Calculated minimum direct gaps of crystals that contain indium

VASP calculations at the r2SCAN+rVV10 level gave the minimum direct gaps of 9 crystals that contain indium shown in the table. All structures used here had previously been relaxed with PBE+D3(BJ). The column of mean atomic mass is derived from the formula of each crystal rather than calculated.

```
crystal	structure	mean atomic mass (u)	minimum direct gap (eV)
InAgI4	P2/m	121.7	1.137
InSb3Te3Se3	R3m	110.0	0.540
GaInTe2	R3m	109.9	0.452
In6Se5S	Cm	93.0	0.767
In2SeS	P3m1	85.2	0.872
InAuCl4	C2/m	75.6	1.307
InBrO	Pmmn	70.2	2.727
GaInS2	P-6m2	62.2	1.438
Ga3InS4	P3m1	56.5	1.623
```

With 2.727 eV, InBrO has the largest minimum direct gap in the table, while GaInTe2 has the smallest, 0.452 eV. A higher mean atomic mass usually goes together with a smaller minimum direct gap in this table. InAgI4 has a higher mean atomic mass than GaInTe2 (121.7 u against 109.9 u), but its minimum direct gap is larger (1.137 eV against 0.452 eV). For the 3 crystals that contain selenium, the mean minimum direct gap is 0.726 eV. The rest have a mean of 1.447 eV.